For 9 point defects in crystals that contain platinum, the table gives change in volume per atom and distance to the site's neighbours. Everything in it was computed with PET-OMat-S in UPET 0.3.1.

```
crystal    crystal structure                      defect  change in volume (%)  mean distance to neighbours (Å)
PdPtSiGe                  Pm                      25% Ga                -0.364                             2.70
ZrPtSn          half-Heusler  Pb-doped, cell of 48 atoms                 0.251                             2.83
VPt3              Cu3Au type                      25% Ti                 0.747                             2.78
TiPt3               P6_3/mmc                    2.78% Au                 0.303                             2.82
Fe4Ni7Pt5               Cmm2                      20% Ir                -2.382                             2.60
TiPtSi                  Pnma                      25% As                 1.786                             2.65
PaPt3               P6_3/mmc  Hf-doped, cell of 24 atoms                -1.743                             2.91
Fe2NiPt               P4/mmm                      25% Co                 0.013                             2.61
PtAs2                   Pa-3                     3.12% S                -0.243                             2.48
```

As far as this table goes, the distance to the site's neighbours doesn't follow the change in volume per atom in any consistent way. Of all the crystals listed, TiPtSi with 25% As has the largest change in volume per atom and Fe4Ni7Pt5 with 20% Ir the smallest change in volume per atom: 1.786 % and -2.382 %, respectively.